Formation energy and band gap for a set of crystals that contain scandium

Calculations with GPAW at the PBEsol level have now been completed for 12 crystals that contain scandium, and the table gives their formation energy and band gap. The column of mean atomic masses follows from each formula and needs no calculation.

```
crystal     structure  formation energy (eV/atom)  mean atomic mass (u)  band gap (eV)
KScZr2O6       P4/mmm                       -2.95                  36.2          1.689
LaSc2F9          Cmmm                       -3.93                  33.3          6.067
ScTaGe2Te2       P4mm                       -0.59                 104.4          0.000
YSc2N3           Immm                       -1.95                  36.8          0.000
YScO3              Cm                       -3.52                  36.4          3.750
ScMn2        P6_3/mmc                       -0.20                  51.6          0.000
ScRu        CsCl type                       -0.49                  73.0          0.000
ScHf2C3         P-3m1                       -0.77                  73.0          0.000
ScRh6Te2C2         Pm                       -0.14                  85.6          0.000
CaScPbBiO6      F-43m                       -1.99                  59.7          2.287
LaScAlBiO6         Pm                       -2.71                  51.6          1.905
KScGa8           C2/m                       -0.21                  64.2          0.000
```

As a rule, a larger band gap goes along with a lower formation energy in this table. The trend does not hold for CaScPbBiO6 and KScZr2O6. Although CaScPbBiO6 has the larger band gap (2.287 eV against 1.689 eV), its formation energy is higher: -1.99 eV/atom against -2.95 eV/atom. For the rest of the table the mean formation energy is -1.03 eV/atom, whereas the 4 crystals that contain oxygen average -2.79 eV/atom.